## Point defects in crystals that contain nitrogen, calculated change in volume per atom, density of states near the Fermi level and distance to the site's neighbours

The table lists change in volume per atom, density of states near the Fermi level and distance to the site's neighbours for 9 point defects in crystals that contain nitrogen, calculated with r2SCAN in VASP.

<table>
<tr><th>crystal</th><th>crystal structure</th><th>defect</th><th>change in volume (%)</th><th>DOS within 0.4 eV of the Fermi level (states/eV per atom)</th><th>mean distance to neighbours (Å)</th></tr>
<tr><td>Nb4N5</td><td>I4/m</td><td>P-doped, cell of 36 atoms</td><td>2.3</td><td>0.2</td><td>2.4163</td></tr>
<tr><td>AlIn5Sb4N2</td><td>Pm</td><td>20% Ge</td><td>-1.5</td><td>0.2</td><td>1.9138</td></tr>
<tr><td>Zr2Hf5N7</td><td>R-3m</td><td>14.3% C</td><td>1.1</td><td>0.3</td><td>2.2749</td></tr>
<tr><td>Zr2Hf3N5</td><td>Immm</td><td>10% C</td><td>0.9</td><td>0.3</td><td>2.2567</td></tr>
<tr><td>ZrN</td><td>rock salt</td><td>12.5% C</td><td>1.1</td><td>0.3</td><td>2.2773</td></tr>
<tr><td>Hf3Ti2MoN6</td><td>Pm</td><td>16.7% Cl</td><td>10.8</td><td>0.3</td><td>2.5811</td></tr>
<tr><td>Hf4CN</td><td>Cmmm</td><td>6.25% V</td><td>-2.0</td><td>0.4</td><td>2.1408</td></tr>
<tr><td>TaNbN</td><td>P31m</td><td>S-doped, cell of 27 atoms</td><td>3.1</td><td>0.4</td><td>2.3219</td></tr>
<tr><td>TaMoN2</td><td>P-6</td><td>16.7% Nb</td><td>0.0</td><td>0.5</td><td>2.1674</td></tr>
</table>

On the whole, the distance to the site's neighbours is larger where the change in volume per atom is larger. Compared with Hf4CN with 6.25% V, AlIn5Sb4N2 with 20% Ge has the larger change in volume per atom (-1.5 % against -2.0 %), yet its distance to the site's neighbours of 1.9138 Å is smaller than the 2.1408 Å of Hf4CN with 6.25% V. The distance to the site's neighbours is largest for Hf3Ti2MoN6 with 16.7% Cl (2.5811 Å) and smallest for AlIn5Sb4N2 with 20% Ge (1.9138 Å).